Using PBE calculations run in Quantum ESPRESSO, the maximum atomic spin moment and gap between filled and empty levels were determined for 8 point defects in crystals that contain magnesium. The results are shown below.

```
crystal    crystal structure                                               defect  max. spin moment of an atom (μB)  gap between filled and empty levels (eV)
MgMnF4                  Cmmm  F vacancy (next to 1 Mg and 2 Mn), cell of 23 atoms                             4.202                                      0.63
MgZnO2                    Cm                                              8.33% N                             0.543                                      0.43
MgZnSeS                 Pmm2                           Sb-doped, cell of 32 atoms                             0.213                                      0.27
MgCdC2O6                 R-3                            B-doped, cell of 40 atoms                             0.138                                      0.11
Mg2GeSnO6                 R3           Mg vacancy (site 1 of 2), cell of 39 atoms                             0.275                                      0.04
MgGaInO4                 R3m                         Mg vacancy, cell of 27 atoms                             0.409                                      0.02
Mg2NbAlO6                 R3                                             12.5% Au                             0.426                                      0.00
MgGa2O4               spinel                           Cu-doped, cell of 28 atoms                             0.596                                      0.00
```

Within this set, the maximum atomic spin moment of a crystal gives little indication of its gap between filled and empty levels.